### Results for degrees of spin polarisation near the Fermi level of crystals that contain boron

This table contains 10 crystals that contain boron. Their degrees of spin polarisation near the Fermi level were computed in FLEUR with LDA (VWN). Relaxation of the crystal structures was carried out earlier with PBEsol. The mean atomic mass is included for reference and follows from the formula rather than from the calculations.

\begin{tabular}{lrrr}
\hline
crystal & structure & degree of spin polarisation (\%) & mean atomic mass (u) \\
\hline
CrB2 & P6/mmm & 39.54 & 25 \\
MnB & Pnma & 27.90 & 33 \\
FeB & Pnma & 77.47 & 33 \\
Fe2MoB4 & Immm & 57.74 & 36 \\
FeNiB & Ima2 & 33.72 & 42 \\
FeNiB & Fmmm & 15.52 & 42 \\
FeCoB & Fmmm & 21.35 & 42 \\
Mn2GaB & Pmn2\_1 & 0.45 & 48 \\
Mn2GeB & Pmn2\_1 & 8.19 & 48 \\
GdCo3B2 & P6/mmm & 1.99 & 59 \\
\hline
\end{tabular}

The lowest degree of spin polarisation near the Fermi level was calculated for Mn2GaB and the highest for FeB, with values of 0.45 % and 77.47 % respectively. Crystals with a higher degree of spin polarisation near the Fermi level tend to have a lower mean atomic mass.

One exception is given by FeB, whose degree of spin polarisation near the Fermi level (77.47 %) is higher than that of CrB2 (39.54 %) while its mean atomic mass (33 u) is higher than that of CrB2 (25 u). Averaged over the 5 crystals that contain iron, the degree of spin polarisation near the Fermi level is 41.16 %, while the remaining crystals average 15.61 %.